## A comparison of density and volume per atom among crystals that contain cadmium

Here we give the density and volume per atom for 18 crystals that contain cadmium. These are calculated values, obtained with PBE in VASP. Keep in mind that the mean atomic mass is taken from the formula and is not an output of the calculations.

<table>
<tr><th>crystal</th><th>structure</th><th>mean atomic mass (u)</th><th>density (g/cm³)</th><th>volume per atom (Å³)</th></tr>
<tr><td>Be2CdO3</td><td>P6/mmm</td><td>29.74</td><td>5.62</td><td>8.8</td></tr>
<tr><td>Cd2O</td><td>P-3m1</td><td>80.27</td><td>7.92</td><td>16.8</td></tr>
<tr><td>CdSb2O4</td><td>P1</td><td>59.99</td><td>5.88</td><td>16.9</td></tr>
<tr><td>CdSb2O4</td><td>Pbam</td><td>59.99</td><td>5.71</td><td>17.5</td></tr>
<tr><td>Mg3CdS4</td><td>I4/mmm</td><td>39.20</td><td>3.49</td><td>18.6</td></tr>
<tr><td>Cd3O</td><td>P6_3/mcm</td><td>88.31</td><td>7.60</td><td>19.3</td></tr>
<tr><td>KCd2Os3</td><td>P6/mmm</td><td>139.10</td><td>11.62</td><td>19.9</td></tr>
<tr><td>Be3CdSe4</td><td>I-42m</td><td>56.92</td><td>4.71</td><td>20.1</td></tr>
<tr><td>Li2Cd</td><td>Fd-3m</td><td>42.10</td><td>3.28</td><td>21.3</td></tr>
<tr><td>BeCd2S3</td><td>P2_1</td><td>55.00</td><td>4.26</td><td>21.4</td></tr>
<tr><td>Zn2CdS3</td><td>P3m1</td><td>56.56</td><td>4.25</td><td>22.1</td></tr>
<tr><td>MgCdSe2</td><td>R-3m</td><td>73.66</td><td>5.47</td><td>22.4</td></tr>
<tr><td>Mg2CdS</td><td>P6/mmm</td><td>48.27</td><td>3.39</td><td>23.6</td></tr>
<tr><td>ZnCd5S6</td><td>P3m1</td><td>68.32</td><td>4.56</td><td>24.9</td></tr>
<tr><td>KCd2P2</td><td>P-3m1</td><td>65.17</td><td>4.10</td><td>26.4</td></tr>
<tr><td>CdCu</td><td>zinc blende</td><td>87.98</td><td>5.43</td><td>26.9</td></tr>
<tr><td>Mg2CdSe3</td><td>P6_3mc</td><td>66.32</td><td>3.95</td><td>27.9</td></tr>
<tr><td>Cd3HgSe4</td><td>P-4m2</td><td>106.71</td><td>5.88</td><td>30.1</td></tr>
</table>

Li2Cd and KCd2Os3 mark the lower and upper limits of the density, with 3.28 g/cm³ and 11.62 g/cm³ respectively. In this set, a higher mean atomic mass generally comes with a higher density, although the relation is not strict. Mg2CdSe3 goes against the trend when set beside Be2CdO3. Its mean atomic mass is higher, 66.32 u against 29.74 u, while its density is lower, 3.95 g/cm³ against 5.62 g/cm³. For Mg2CdSe3 the volume per atom is 27.9 Å³, while for Be2CdO3 it is 8.8 Å³. This difference is why Mg2CdSe3 is the less dense crystal, even though its atoms are heavier. If we split the table into crystals that contain sulfur and those that do not, the 5 in the first group have a mean density of 3.99 g/cm³ and the rest a mean of 5.94 g/cm³.